### Calculated net spin moments per atom of crystals of three elements

I used Quantum ESPRESSO with LDA to calculate the net spin moments per atom of 7 crystals of three elements, and the table lists the results. The crystal structures were relaxed beforehand with a different method, rVV10. I obtained the mean atomic mass from the formula, not from the calculations.

```
crystal	structure	mean atomic mass (u)	net moment per atom (μB)
HfVS4	P-3m1	60	0.17
HfVSe4	P-3m1	91	0.18
V2Ge2Te5	P-3m1	98	0.45
V2Pb2Te5	P-3m1	128	0.46
CoCuSe2	P-4m2	70	0.53
ZnCoSe2	P-4m2	71	0.64
CdCoSe2	P-4m2	82	0.73
```

CdCoSe2 has the largest net spin moment per atom in the table, at 0.73 μB, while HfVS4 has the smallest, at 0.17 μB. No clear trend links the mean atomic masses in the table to the net spin moments per atom. The 4 crystals that contain vanadium have a mean net spin moment per atom of 0.32 μB, and the others one of 0.63 μB.